### Elastic constant C33 and longitudinal speed of sound of crystals that contain boron

The table below lists the elastic constant C33 and longitudinal speed of sound of 19 crystals that contain boron, calculated with SevenNet-0 in SevenNet 0.13.0.

```
crystal             C33 (GPa)  longitudinal speed of sound (km/s)
Al2InB3N6 (P3m1)        525.5                                 8.2
BSbO4 (I4_1/amd)        503.4                                 7.8
CrMoB2 (I4_1md)         425.3                                 7.4
MoB2 (P6/mmm)           421.9                                 7.1
TiB2 (P6/mmm)           382.3                                 9.9
ZrCoBC (P4/nmm)         360.5                                 6.9
Fe6Ge2B (P-62m)         285.6                                 5.4
B2PN (I-42d)            239.3                                 9.2
InBPN (P3m1)            189.0                                 5.2
GaBP2 (P-4m2)           159.1                                 6.1
AlB4Sb4N (R3m)          137.7                                 4.8
BSbO4 (P3_121)          133.0                                 4.1
SiPbB2O6 (R-3)          124.4                                 6.0
GePbB2O6 (R-3)          116.7                                 5.6
GaBAs2 (I-42d)          107.1                                 4.8
SnPbB2O6 (R-3)          100.3                                 5.1
Ca3BPO3 (P6_3/mmc)       84.2                                 6.4
LiPbBO4 (I-4)            67.7                                 4.0
InCu2BTe4 (I-4)          66.0                                 3.4
```

As a rule, where the elastic constant C33 was higher, the longitudinal speed of sound was higher too. Against the tendency, AlB4Sb4N shows a higher elastic constant C33 than Ca3BPO3 (137.7 GPa vs. 84.2 GPa), while its longitudinal speed of sound is lower (4.8 km/s vs. 6.4 km/s). The elastic constant C33 decreased at every step down the group: SiPbB2O6 124.4 GPa, GePbB2O6 116.7 GPa, SnPbB2O6 100.3 GPa.